We consider here 8 crystals of space group P-1 that contain nitrogen, whose lattice parameter b and band gap were computed with r2SCAN+rVV10 in the unnamed code and are listed in the table that follows.

```
crystal           b (Å)  band gap (eV)
H3C4S2NO         5.4482           1.25
PbH22C16Br6N2F2  8.0820           1.29
TeH5C5N3         6.6031           1.32
H2C9S2I2N2       8.1421           1.52
H5C5SN3          7.1207           2.09
SnH22C16Br6N2F2  8.0490           2.48
H5C5N3O          5.6582           2.49
SiH22C16Br6N2F2  8.0012           2.78
```

The extremes of lattice parameter b are found in H2C9S2I2N2 (8.1421 Å) and H3C4S2NO (5.4482 Å). No evident connection between the band gap and the lattice parameter b emerges from these values. Consider SnH22C16Br6N2F2 and H5C5N3O. Their band gaps are nearly equal, 2.48 eV against 2.49 eV, whereas their lattice parameters b, 8.0490 Å against 5.6582 Å, are not. A mean lattice parameter b of 8.0441 Å is found for the 3 crystals that contain bromine, and one of 6.5945 Å for the remaining crystals. The calculations leave open whether every crystal considered here can be produced, and certain of them are known only as hypothetical structures.